Calculated with HSE06@PBE in GPAW 26.7.0: band gaps for 13 crystals of four elements. Relaxation of the structures was done earlier, with PBEsol. Mean atomic mass is not a calculated result. It follows from the formula.

| crystal | structure | band gap (eV) | mean atomic mass (u) |
|---|---|---|---|
| K2Na2Cl2O | I4/mmm | 2.707 | 30.2 |
| SiGePb2O8 | P-4m2 | 2.410 | 53.6 |
| SrZr2SnO6 | Amm2 | 4.412 | 48.5 |
| CsSr2AsCl2 | P-6m2 | 1.165 | 75.7 |
| Hf2SiGeO8 | Cmmm | 3.464 | 48.8 |
| InAg6AuS4 | R-3 | 1.194 | 90.6 |
| Si2GeSnO8 | Cmm2 | 4.377 | 31.3 |
| Zn5HgTe5Se | P3m1 | 0.804 | 103.7 |
| Ga3In2As3P2 | Cm | 1.216 | 72.6 |
| Al2GaInSb4 | Pm | 0.828 | 90.7 |
| ZnCd2SeS2 | P3m1 | 1.585 | 72.2 |
| La4TeSeO4 | P2/m | 2.757 | 82.6 |
| Ba3SrSn4O12 | Pmm2 | 2.720 | 58.3 |

The largest band gap belongs to SrZr2SnO6 (4.412 eV), the smallest band gap to Zn5HgTe5Se (0.804 eV). On the whole, mean atomic mass runs against band gap: the larger the band gap, the lower the mean atomic mass, with exceptions. Compare Hf2SiGeO8 and K2Na2Cl2O. Hf2SiGeO8 has a larger band gap (3.464 eV vs 2.707 eV), but its mean atomic mass is higher: 48.8 u vs 30.2 u.